### Table of estimated Vickers hardness, transverse speed of sound, minimum optical phonon frequency and bulk modulus for crystals that contain gallium

We ran PET-OMat-S calculations in UPET for 15 crystals that contain gallium, and the table gives their estimated Vickers hardness, transverse speed of sound, minimum optical phonon frequency and bulk modulus.

| crystal | estimated Vickers hardness (GPa) | transverse speed of sound (km/s) | min. optical phonon at Γ (cm⁻¹) | bulk modulus (GPa) |
|---|---|---|---|---|
| GaIn3Sb2As2 (Pmm2) | 3.3 | 2.03 | 38 | 43.65 |
| GaIn2Sb2As (Pmn2_1) | 3.5 | 2.07 | 32 | 42.61 |
| Ga2InBSb4 (Pmm2) | 4.1 | 2.21 | 39 | 49.55 |
| GaIn6SbAs6 (R3m) | 3.9 | 2.21 | 24 | 48.00 |
| AlGa4In3As8 (Pm) | 4.8 | 2.53 | 37 | 55.20 |
| Ga6SbAs5 (Cm) | 5.3 | 2.63 | 43 | 54.30 |
| AlGa2SbAs2 (Imm2) | 5.1 | 2.67 | 61 | 54.79 |
| Ga5Sb2P3 (R3m) | 5.1 | 2.68 | 35 | 57.07 |
| AlGaIn6N8 (P3m1) | 9.6 | 3.17 | 80 | 132.02 |
| Al4GaAs5 (Imm2) | 6.0 | 3.20 | 69 | 65.21 |
| Al2Ga3As2P3 (R3m) | 6.7 | 3.40 | 49 | 71.03 |
| GaInN2 (P3m1) | 11.6 | 3.48 | 111 | 136.71 |
| AlGa6P4N3 (R3m) | 8.4 | 3.58 | 47 | 92.95 |
| Al3GaInP5 (R3m) | 6.6 | 3.70 | 51 | 75.55 |
| Al2GaP2N (Imm2) | 8.6 | 4.21 | 111 | 99.75 |

A mean minimum optical phonon frequency of 87 cm⁻¹ holds for the 4 crystals that contain nitrogen, compared with 43 cm⁻¹ for the others. Crystals with a higher minimum optical phonon frequency mostly have a higher estimated Vickers hardness as well.

An exception appears with AlGa2SbAs2 (minimum optical phonon frequency 61 cm⁻¹, estimated Vickers hardness 5.1 GPa) and AlGa6P4N3 (minimum optical phonon frequency 47 cm⁻¹, estimated Vickers hardness 8.4 GPa): the crystal with the higher minimum optical phonon frequency, AlGa2SbAs2, has the lower estimated Vickers hardness. We find a further exception in Ga2InBSb4 and Ga5Sb2P3. Here Ga2InBSb4 has the higher minimum optical phonon frequency, 39 cm⁻¹ versus 35 cm⁻¹, while its estimated Vickers hardness of 4.1 GPa is lower than the value of 5.1 GPa for Ga5Sb2P3.

Not all of the crystals listed here are necessarily possible to make, and calculations of this kind cannot tell. Some exist only on paper.